Volume per atom and minimum optical phonon frequency in crystals that contain antimony

I ran TPSS calculations in VASP on 11 crystals that contain antimony to get their volume per atom and minimum optical phonon frequency. The table gives the results.

```
crystal      structure  volume per atom (Å³)  min. optical phonon at Γ (cm⁻¹)
Ba2AgSb        Heusler                 36.25                               57
BaSb2           P6/mmm                 36.07                              -63
AlSb          wurtzite                 29.90                               47
GaAlSb2          P-4m2                 29.66                               68
In3SbP2          I-4m2                 29.34                               42
Al2SbAs            R3m                 26.49                               59
Al2SbAs          P-4m2                 26.45                               79
Ga2SbAs          P-4m2                 26.31                               61
AlGaSbP           Pmm2                 24.84                               60
Al4SbAs3         P-43m                 24.82                               83
TaFeSb    half-Heusler                 17.23                              184
```

I see the volume per atom and the minimum optical phonon frequency moving in opposite directions in most cases: a crystal with a larger volume per atom usually has a lower minimum optical phonon frequency. An exception I find is Ba2AgSb, whose volume per atom (36.25 Å³) is larger than that of In3SbP2 (29.34 Å³) while its minimum optical phonon frequency (57 cm⁻¹) is higher than that of In3SbP2 (42 cm⁻¹).

I list imaginary phonon frequencies as negative numbers in the table. Where one appears, the structure is not stable in the form given here.